# Band gap and ionisation energy of films with (110) faces

All values in this table were calculated with vdW-DF-cx, using SIESTA. It covers the band gap and ionisation energy of 7 films with (110) faces. The structures were not relaxed in these runs. They had been relaxed earlier with PBE.

```
crystal	crystal structure	film	band gap (eV)	ionisation energy (eV)
HfGeTe4(110)	Cmc2_1	7.7 Å	0.453	4.76
B3AsP2(110)	–	10 Å, As at the surface	0.625	5.29
AgPS3(110)	C2/m	22.6 Å	1.394	5.50
Li2Te(110)	antifluorite	11.5 Å	2.966	5.07
Al2O3(110)	C2/m	11.4 Å	3.177	6.58
Y2Si2O7(110)	C2/m	5.4 Å	3.776	5.96
SiGeO4(110)	C222_1	15.2 Å	4.055	8.23
```

- The upper end of the ionisation energy range was 8.23 eV, for SiGeO4(110). The lower end was 4.76 eV, for HfGeTe4(110).
- A larger band gap mostly went together with a higher ionisation energy.
- Against the tendency, Li2Te(110) shows a larger band gap than B3AsP2(110) (2.966 eV vs. 0.625 eV), while its ionisation energy is lower (5.07 eV vs. 5.29 eV).
- The mean ionisation energy was 6.92 eV among the 3 crystals that contain oxygen and 5.16 eV among the rest.